### Calculated outward shift of the neighbours, defect formation energy and maximum atomic spin moment of point defects in crystals that contain titanium

Here we collect 9 point defects in crystals that contain titanium and their outward shift of the neighbours, defect formation energy and maximum atomic spin moment. Every value was calculated with PBEsol, using VASP 6.6.1.

```
crystal     crystal structure                                      defect  mean outward shift of neighbours (Å)  defect formation energy (eV)  max. spin moment of an atom (μB)
TiFe2PbO6                  R3  Fe vacancy (site 1 of 2), cell of 39 atoms                                 0.259                           2.8                             3.654
Sr2TiMnO6               Fm-3m                Ti vacancy, cell of 39 atoms                                 0.143                          12.3                             2.413
CsTiF3       cubic perovskite                Ti vacancy, cell of 39 atoms                                 0.217                          -1.7                             1.610
TiCo2Sn               Heusler         Sn-on-Co antisite, cell of 32 atoms                                 0.138                           3.6                             1.004
TiGeO4                 I4_1/a                Ge vacancy, cell of 23 atoms                                 0.155                          10.7                             0.579
Ti4PbP6O24                R-3  Ti vacancy (site 2 of 2), cell of 34 atoms                                 0.266                          17.1                             0.476
SrLiTiH6                F-43m                Sr vacancy, cell of 35 atoms                                 0.289                           0.8                             0.322
BaTiO3       cubic perovskite                Ba vacancy, cell of 34 atoms                                 0.038                           8.9                             0.106
TiVO4                    Cmmm                 V vacancy, cell of 23 atoms                                 0.153                           6.7                             0.000
```

In terms of maximum atomic spin moment, the V vacancy in TiVO4 sits at the low end with 0.000 μB and the Fe vacancy in TiFe2PbO6 at the high end with 3.654 μB. Sorting by maximum atomic spin moment does not bring the defect formation energy into any recognisable order.

The defects are neutral, and their energies are for atoms exchanged with the pure elements.